# Calculated minimum direct gaps for crystals of space group P3m1

For 8 crystals of space group P3m1, the minimum direct gaps were calculated with HSE06, using VASP 6.6.1, and the results are collected in the following table. The crystal structures had been relaxed with PBEsol before these calculations. The mean atomic mass follows from the formula and is therefore not a calculated result.

```
crystal     minimum direct gap (eV)  mean atomic mass (u)
CdPb2SeS2                       1.2                 111.7
Cd5HgSe3S3                      1.2                  91.3
MgZnPI                          1.7                  61.9
Cd3SeS2                         1.8                  80.1
NaLi5As2                        1.9                  25.9
Y3Al2InN6                       2.2                  43.3
MgPbS2                          2.3                  73.9
MgZn2CdS4                       3.1                  49.5
```

A mean minimum direct gap of 1.4 eV is found for the 3 crystals that contain selenium, compared with 2.2 eV for the rest. On the whole, the crystals with the larger minimum direct gap are those with the lower mean atomic mass. MgPbS2 and NaLi5As2 form an exception: with minimum direct gap values of 2.3 eV and 1.9 eV, the mean atomic mass of MgPbS2 (73.9 u) is higher than that of NaLi5As2 (25.9 u).